Values of formation energy, volume per atom and degree of spin polarisation near the Fermi level for 14 crystals of three elements. They were calculated in the unnamed plane-wave code with r2SCAN.

```
crystal                    formation energy (eV/atom)  volume per atom (Å³)  degree of spin polarisation (%)
VNiO3 (R-3)                                     -2.02                 9.645                           100.00
VPb2O4 (I4/mmm)                                 -1.78                13.520                            99.76
DyNiSb (half-Heusler)                           -0.80                21.086                            97.28
SrRuO3 (I4/mcm)                                 -2.05                12.130                            90.85
V2Zn5In (C222)                                   0.06                15.580                            87.52
TiNbO4 (I-4m2)                                  -3.02                12.373                            78.09
Pr3CdC (Pm-3m)                                  -0.33                26.985                            75.69
CeTl3F6 (Fm-3m)                                 -2.73                22.964                            69.27
V2AlFe3 (P4/mmm)                                -0.14                11.632                            66.27
BiVO4 (P4/mmm)                                  -1.56                10.732                            52.98
ThFe2H2 (P6/mmm)                                -0.08                12.172                            30.88
MgTiPt2 (P4/mmm)                                -0.98                15.461                            28.80
Fe3Mo3Sn2 (P-6m2)                                0.18                15.943                            16.19
TiBiO3 (cubic perovskite)                       -2.12                12.219                            14.20
```

No clear trend connects formation energy with degree of spin polarisation near the Fermi level for these crystals. VNiO3 has the highest degree of spin polarisation near the Fermi level in the table, 100.00 %. TiBiO3 has the lowest degree of spin polarisation near the Fermi level, 14.20 %. The 3 crystals that contain iron have a mean degree of spin polarisation near the Fermi level of 37.78 %. The others have a mean degree of spin polarisation near the Fermi level of 72.22 %.